### Calculated formation energy, effective electron mass and volume per atom: crystals that contain fluorine

Calculated formation energy, effective electron mass and volume per atom are given here for 10 crystals that contain fluorine. The method is PBEsol+D3(BJ), and the program is SIESTA. The mean atomic mass is taken from the formula, not from the calculations.

```
crystal             structure  formation energy (eV/atom)  electron mass (mₑ)  mean atomic mass (u)  volume per atom (Å³)
Cd3Br2Cl2F2              Fmmm                      -1.321                0.29                    67                27.464
Cd3BrCl3F2               Fmm2                      -1.342                0.31                    62                26.552
Cd3Cl4F2               I4/mmm                      -1.359                0.31                    57                26.332
RbCdF3       cubic perovskite                      -2.593                0.42                    51                16.847
KCdF3        cubic perovskite                      -2.545                0.44                    42                16.602
NaCdF3       cubic perovskite                      -2.319                0.46                    38                16.350
LaAgF4                   R-3m                      -3.086                0.57                    54                15.614
CsCdCO3F                P-6m2                      -1.822                0.38                    46                15.161
NaAgAu2F8                I422                      -1.394                1.61                    56                13.714
NaCdCO3F                P-6m2                      -1.755                0.42                    31                12.855
```

Where the mean atomic mass is higher, the volume per atom is usually larger too. One exception is NaAgAu2F8. Its mean atomic mass of 56 u exceeds the 42 u of KCdF3. Its volume per atom, 13.714 Å³, is nevertheless smaller than the 16.602 Å³ of KCdF3. Of the crystals in the table, Cd3Br2Cl2F2 has the largest volume per atom, at 27.464 Å³. The smallest volume per atom belongs to NaCdCO3F, at 12.855 Å³.